Listed here are 6 crystals of space group P4mm that contain iridium together with their net spin moment per atom, mean nearest-neighbour distance and density, which were computed with PBE using VASP.

| crystal | net moment per atom (μB) | mean nearest-neighbour distance (Å) | density (g/cm³) |
|---|---|---|---|
| FeIrBi2O6 | 0.47 | 2.062 | 9.4 |
| MnIrBi2O6 | 0.43 | 2.087 | 9.5 |
| CoIrBi2O6 | 0.32 | 2.059 | 9.6 |
| TiAlCoIr | 0.26 | 2.574 | 10.0 |
| Ga2Fe3Co3Ir2 | 1.41 | 2.514 | 11.4 |
| CoIr | 0.82 | 2.564 | 16.3 |

There is a general tendency for the density to be higher in crystals whose mean nearest-neighbour distance is larger. The tendency does not hold for every pair. FeIrBi2O6 has the larger mean nearest-neighbour distance (2.062 Å against 2.059 Å for CoIrBi2O6), yet its density of 9.4 g/cm³ is lower than that of CoIrBi2O6, at 9.6 g/cm³. TiAlCoIr and CoIr nearly match in mean nearest-neighbour distance, at 2.574 Å and 2.564 Å, but not in density, where they give 10.0 g/cm³ and 16.3 g/cm³.